# Table of distance to the site's neighbours and change in volume per atom: point defects in crystals that contain zinc

The table collects calculated distance to the site's neighbours and change in volume per atom for 12 point defects in crystals that contain zinc. The method was LDA, and the program VASP 6.6.1.

| crystal | crystal structure | defect | mean distance to neighbours (Å) | change in volume (%) |
|---|---|---|---|---|
| Mg7ZnO8 | Cmmm | Cl-doped, cell of 32 atoms | 2.3434 | 6.83 |
| ZnCu2GeS4 | I-42m | 12.5% Cl | 2.4637 | 3.10 |
| Mg3Zn2O5 | C2/m | Ga-doped, cell of 30 atoms | 2.0543 | 1.84 |
| ZnHg2Te3 | Imm2 | Cd-doped, cell of 30 atoms | 2.7754 | 1.34 |
| MgZnSi2O6 | R3 | Ge-doped, cell of 40 atoms | 1.8844 | 1.26 |
| ZnSnP2 | I-42d | Au-doped, cell of 32 atoms | 2.3843 | 0.45 |
| MgZn2CdO4 | Pm | In-doped, cell of 32 atoms | 2.0748 | 0.34 |
| Mg6ZnCdSe8 | Cmmm | Cu-doped, cell of 32 atoms | 2.6275 | -0.67 |
| ZnAl2O4 | spinel | Li-doped, cell of 28 atoms | 1.9248 | -0.80 |
| ZnHgTeSe | R3m | 14.3% Au | 2.6161 | -1.58 |
| MgZnCd2O4 | P3m1 | Ga-doped, cell of 32 atoms | 1.8654 | -1.71 |
| ZnBi | Pbca | 12.5% Pb | 2.8568 | -3.30 |

No crystal in the table exceeds ZnBi with 12.5% Pb in distance to the site's neighbours, which reaches 2.8568 Å there, and none falls below Ga-doped MgZnCd2O4, at 1.8654 Å. There is no obvious connection here between change in volume per atom and distance to the site's neighbours.